The data cover 15 crystals that contain molybdenum. For each one the table gives the density, Young's modulus and elastic constant C33. We calculated them with MACE-MPA-0, using MACE.

```
crystal    structure  density (g/cm³)  Young's modulus (GPa)  C33 (GPa)
TiRu6Mo        P-6m2             10.8                  291.4        463
VMoTe2         P-3m1              7.7                   93.3        115
MoP          WC type              7.4                  363.4        480
In2Fe3Mo3       R-3m              9.4                   68.8        211
V4MoN5          R-3m              6.9                  225.0        340
Cr3MoSi4          R3              5.7                  264.6        351
MoTe3O12      P4/mmm              5.0                  242.5        429
Co2Ru4WMo      P-6m2             12.2                  287.8        510
TiMoN         I4_1md              7.2                  246.3        224
TaMo2N3        P-62m             11.1                  448.1        843
MoTeO6          P4mm              4.7                  223.8        260
Cu2ReMoO6        R-3              7.5                  128.0        201
MoSiC2         P-4m2              5.3                  179.7        291
Zr4MoN5         R-3m              7.4                  264.4        319
TiMoN2        P4/mmm              7.3                  218.4        534
```

Sorting by elastic constant C33 roughly sorts by Young's modulus too. Crystals with a higher elastic constant C33 mostly have a higher Young's modulus. Compare TiMoN2 and Cr3MoSi4. TiMoN2 has the higher elastic constant C33, 534 GPa against 351 GPa. But its Young's modulus is lower, 218.4 GPa against 264.6 GPa. TaMo2N3 has the highest elastic constant C33 in the table, 843 GPa. VMoTe2 has the lowest elastic constant C33, 115 GPa.